# Table of ionisation energy and minimum direct gap for films with (11-20) faces

The table below lists the ionisation energy and minimum direct gap of 10 films with (11-20) faces, all calculated with PBEsol+D3 in GPAW. All structures come from an earlier relaxation with r2SCAN.

\begin{tabular}{lrrrr}
\hline
crystal & crystal structure & film & ionisation energy (eV) & minimum direct gap (eV) \\
\hline
NaInSe2(11-20) & R-3m & 9.9 Å & 4.9 & 1.0 \\
MgCd2Te2Se(11-20) & P3m1 & 6.7 Å & 5.5 & 1.8 \\
GaInP2(11-20) & P3m1 & 6.0 Å & 5.6 & 1.3 \\
Al2GaN3(11-20) & P-3m1 & 8.7 Å & 4.7 & 0.6 \\
Al2InBP4(11-20) & P3m1 & 5.6 Å & 5.1 & 0.4 \\
MgBeHgS3(11-20) & P3m1 & 7.7 Å & 5.8 & 1.9 \\
MgSe(11-20) & wurtzite & 10.5 Å & 6.2 & 2.8 \\
AlP(11-20) & wurtzite & 9.7 Å & 5.8 & 1.9 \\
Al2GaAs3(11-20) & P3m1 & 6.0 Å & 5.2 & 0.5 \\
InAlSb2(11-20) & R3m & 6.7 Å & 4.7 & 0.4 \\
\hline
\end{tabular}

Averaged over the 3 crystals that contain magnesium, the minimum direct gap is 2.2 eV. For the rest it is 0.9 eV. As a rule, though with exceptions, the minimum direct gap is larger where the ionisation energy is higher.

This does not hold for Al2InBP4(11-20) and Al2GaN3(11-20), though: the ionisation energy of Al2InBP4(11-20) is higher (5.1 eV compared with 4.7 eV), yet its minimum direct gap is smaller than that of Al2GaN3(11-20) (0.4 eV compared with 0.6 eV). Al2GaAs3(11-20) and NaInSe2(11-20) are another exception: Al2GaAs3(11-20) has the higher ionisation energy (5.2 eV against 4.9 eV), yet its minimum direct gap is smaller (0.5 eV against 1.0 eV).